### Crystals that contain phosphorus: minimum direct gaps

We report the minimum direct gaps of 14 crystals that contain phosphorus, calculated at the GLLB-SC level with GPAW. Before the present calculations, each structure was relaxed with PBEsol. No calculation enters the mean atomic mass, which is fixed by the formula.

```json
[
  {"crystal": "AlPO4", "structure": "P3_121", "mean atomic mass (u)": 20.3, "minimum direct gap (eV)": 9.93},
  {"crystal": "Al2In2As3P", "structure": "Cm", "mean atomic mass (u)": 67.4, "minimum direct gap (eV)": 1.79},
  {"crystal": "Al2GaAsP2", "structure": "P3m1", "mean atomic mass (u)": 43.4, "minimum direct gap (eV)": 2.68},
  {"crystal": "GaInP2", "structure": "P3m1", "mean atomic mass (u)": 61.6, "minimum direct gap (eV)": 1.40},
  {"crystal": "AlIn2AsP2", "structure": "Imm2", "mean atomic mass (u)": 65.6, "minimum direct gap (eV)": 2.06},
  {"crystal": "Al2Ga3AsP4", "structure": "Cm", "mean atomic mass (u)": 46.2, "minimum direct gap (eV)": 2.83},
  {"crystal": "Ca2PI", "structure": "R-3m", "mean atomic mass (u)": 59.5, "minimum direct gap (eV)": 3.49},
  {"crystal": "Ca6SbPN2", "structure": "P4/mmm", "mean atomic mass (u)": 42.1, "minimum direct gap (eV)": 1.95},
  {"crystal": "AlGa2InP4", "structure": "P-4m2", "mean atomic mass (u)": 50.6, "minimum direct gap (eV)": 2.40},
  {"crystal": "Zn2Sn2AsP3", "structure": "C2", "mean atomic mass (u)": 67.0, "minimum direct gap (eV)": 1.28},
  {"crystal": "Zn2PI", "structure": "R3m", "mean atomic mass (u)": 72.2, "minimum direct gap (eV)": 1.81},
  {"crystal": "AlGa3P4", "structure": "P-4m2", "mean atomic mass (u)": 45.0, "minimum direct gap (eV)": 2.64},
  {"crystal": "BaZn2P2", "structure": "P-3m1", "mean atomic mass (u)": 66.0, "minimum direct gap (eV)": 1.32},
  {"crystal": "In3BP4", "structure": "P-43m", "mean atomic mass (u)": 59.9, "minimum direct gap (eV)": 1.54}
]
```

Where the mean atomic mass is higher, the minimum direct gap is usually smaller. This does not hold for Ca2PI and Ca6SbPN2: Ca2PI has the higher mean atomic mass (59.5 u against 42.1 u), but its minimum direct gap is larger (3.49 eV against 1.95 eV). Minimum direct gaps range from 1.28 eV for Zn2Sn2AsP3 to 9.93 eV for AlPO4.